# Worked example: longitudinal speed of sound, transverse speed of sound, shear modulus and volume per atom of crystals of two elements

Here 14 crystals of two elements are compared by their longitudinal speed of sound, transverse speed of sound, shear modulus and volume per atom, each value calculated with PBEsol as implemented in the unnamed code.

| crystal | longitudinal speed of sound (km/s) | transverse speed of sound (km/s) | shear modulus (GPa) | volume per atom (Å³) |
|---|---|---|---|---|
| MnCo (P4/mmm) | 7.52 | 4.43 | 183.39 | 10.12 |
| NiO (R-3m) | 6.76 | 3.28 | 76.18 | 8.74 |
| RuC2 (Pmmn) | 6.30 | 3.41 | 86.86 | 9.25 |
| W2C (CdI2 type) | 5.71 | 3.12 | 165.47 | 12.33 |
| NbRe2 (CdI2 type) | 5.42 | 2.82 | 132.44 | 15.44 |
| Ti3Pd2 (I4/mmm) | 5.34 | 2.62 | 51.97 | 15.61 |
| PaN (rock salt) | 5.17 | 2.63 | 95.43 | 14.76 |
| Ta8Pt (I4/mmm) | 4.35 | 2.17 | 82.27 | 17.27 |
| Ta6Nb (R-3) | 4.29 | 2.03 | 65.45 | 17.65 |
| Ge11Pb3 (R3m) | 3.77 | 2.10 | 28.14 | 26.49 |
| LaI (NiAs type) | 3.75 | 2.25 | 35.70 | 31.30 |
| ThPt (Cmcm) | 3.42 | 1.39 | 28.59 | 23.89 |
| GdAg (CsCl type) | 3.31 | 1.65 | 25.61 | 23.51 |
| SnO2 (I-42d) | 2.36 | 1.23 | 5.74 | 22.08 |

If the rows are compared pairwise, the one with the higher longitudinal speed of sound usually has the smaller volume per atom. Ge11Pb3 runs against this trend. Its longitudinal speed of sound is higher than that of SnO2 (3.77 km/s against 2.36 km/s), yet its volume per atom is larger (26.49 Å³ against 22.08 Å³).